## The maximum atomic spin moment and mean nearest-neighbour distance of crystals that contain ruthenium

Here are the maximum atomic spin moment and mean nearest-neighbour distance I calculated for 8 crystals that contain ruthenium, using r2SCAN as implemented in the unnamed code. The mean atomic mass follows from the formula of each crystal and is not one of the calculated results.

```
crystal	structure	mean atomic mass (u)	max. spin moment of an atom (μB)	mean nearest-neighbour distance (Å)
MnGaRu2	Heusler	81.70	3.08	2.5755
VFeRu2	Heusler	77.23	3.37	2.5822
Ta2FeRuPb4O12	I4/mmm	76.98	3.74	2.1184
ZrRu2Pb3O9	Cmmm	70.60	1.09	2.1271
Co3Ni3Ru	R3m	64.85	2.00	2.4735
Al6Co3PtRu2	P4/mmm	61.33	0.65	2.5076
Sr3Ti2RuO9	P4/mmm	40.24	1.11	2.1103
Ca2TiRuO6	I4/m	32.51	1.12	2.0417
```

The mean nearest-neighbour distance and the mean atomic mass broadly go together here, so that a larger mean nearest-neighbour distance usually comes with a higher mean atomic mass. An example that does not follow the pattern is Al6Co3PtRu2, whose mean nearest-neighbour distance of 2.5076 Å exceeds the 2.1184 Å of Ta2FeRuPb4O12, while the mean atomic mass of Al6Co3PtRu2 (61.33 u) is lower than that of Ta2FeRuPb4O12 (76.98 u). Although the mean nearest-neighbour distance of ZrRu2Pb3O9 (2.1271 Å) is close to that of Sr3Ti2RuO9 (2.1103 Å), the two crystals are quite far apart in mean atomic mass, with 70.60 u against 40.24 u.